In this exercise we look at 7 crystals of space group Pmmn. For each one, the density and maximum zone-centre phonon frequency without LO shift were calculated with PET-OMat-S, using UPET 0.3.1.

```
crystal  density (g/cm³)  max. phonon at Γ, no LO shift (cm⁻¹)
CuAg2Sn             9.23                                   155
Ag2PdSn            10.05                                   161
Cu2AuSn            11.31                                   185
CoCu                8.97                                   266
ZrTiGe2             6.61                                   287
TiNiSi2             4.96                                   408
Zr2SiC              5.69                                   554
```

As a rule, a higher density tends to come with a lower maximum zone-centre phonon frequency without LO shift in this table, though not in every case. An exception appears with Cu2AuSn and CuAg2Sn. Although Cu2AuSn has the higher density (11.31 g/cm³ against 9.23 g/cm³), its maximum zone-centre phonon frequency without LO shift of 185 cm⁻¹ is higher than the 155 cm⁻¹ of CuAg2Sn.